For 11 crystals of two elements, the elastic constant C11 and elastic constant C13 given below were calculated with PBEsol, using the unnamed code.

| crystal | C11 (GPa) | C13 (GPa) |
|---|---|---|
| Ta2N (P-31m) | 500.7 | 216.1 |
| NbB2 (P6/mmm) | 617.6 | 196.2 |
| W5Ge3 (P6_3/mcm) | 392.8 | 157.2 |
| AgPd (P4/mmm) | 240.2 | 138.1 |
| Cr3Ge2 (P-6m2) | 304.2 | 107.7 |
| FeSi2 (P4/mmm) | 367.2 | 104.3 |
| WSi2 (I4/mmm) | 444.1 | 100.0 |
| Al2Ir (P-62m) | 331.3 | 98.9 |
| TiC (P6_3/mmc) | 268.3 | 90.9 |
| MoSn2 (I4/mmm) | 233.6 | 86.2 |
| In4C3 (R-3m) | 200.2 | 55.7 |

NbB2 has the highest elastic constant C11 in the table, 617.6 GPa. The lowest value, 200.2 GPa, belongs to In4C3. Crystals with a higher elastic constant C13 generally have a higher elastic constant C11 as well. AgPd and WSi2 are one exception. AgPd has the higher elastic constant C13 of the two, 138.1 GPa compared with 100.0 GPa, while its elastic constant C11, 240.2 GPa, is lower than that of WSi2, 444.1 GPa.